In this table you will find 14 crystals that contain gallium. I computed their formation energy, elastic constant C11, shear modulus and elastic constant C13 with SevenNet-l3i5, running SevenNet.

| crystal | structure | formation energy (eV/atom) | C11 (GPa) | shear modulus (GPa) | C13 (GPa) |
|---|---|---|---|---|---|
| Ga2CdGeN4 | I-4 | −0.195 | 225.58 | 77.11 | 134.0 |
| Lu3GaO6 | R-3 | −3.226 | 274.30 | 67.54 | 120.2 |
| GaAlP2 | P4/mmm | −0.217 | 148.97 | 43.94 | 44.3 |
| AlGa3As2P2 | P-4m2 | −0.440 | 123.00 | 35.32 | 53.0 |
| GaAlAs2 | P-4m2 | −0.428 | 106.99 | 29.52 | 49.2 |
| CaGaO | P4/nmm | −1.786 | 137.91 | 29.21 | 63.1 |
| YGaPt2 | P6_3/mmc | −1.057 | 164.19 | 29.00 | 89.4 |
| AlGa4InAs6 | P3m1 | −0.332 | 93.21 | 27.51 | 32.5 |
| GaInAsN | R3m | −0.075 | 114.96 | 26.55 | 42.2 |
| Ga4Sb2AsP | R3m | −0.217 | 87.31 | 24.80 | 28.9 |
| GaInSe2 | P4/mmm | −0.383 | 72.57 | 20.68 | 27.3 |
| AlGaInSb3 | P3m1 | −0.125 | 58.89 | 15.35 | 21.2 |
| ZnGaInTe4 | I-4 | −0.395 | 42.14 | 15.18 | 20.3 |
| Cs4NbGaBr12 | R-3m | −1.399 | 12.81 | 3.10 | 4.1 |

Broadly, I see elastic constant C13 and elastic constant C11 rising and falling together here, in the sense that a higher elastic constant C13 tends to come with a higher elastic constant C11. Not every pair fits. For AlGa3As2P2 and GaAlP2 the elastic constant C13 is 53.0 GPa and 44.3 GPa, the elastic constant C11 123.00 GPa and 148.97 GPa, so AlGa3As2P2 has the lower elastic constant C11 in spite of its higher elastic constant C13.